**Crystals of space group P2/c: computed lattice parameter b and Poisson's ratio**

This entry collects lattice parameter b and Poisson's ratio of 6 crystals of space group P2/c, each obtained with MACE-MPA-0+D3(BJ) in MACE.

```
crystal,b (Å),Poisson's ratio
Hg2TeO4,5.1111,0.37
ZnSnO3,5.2864,0.36
NbBiO4,5.6052,0.33
YNbO4,5.4573,0.32
YSbO4,5.6008,0.26
Mg2SO4,4.3502,0.26
```

Sorting by Poisson's ratio does not bring the lattice parameters b into any clear order.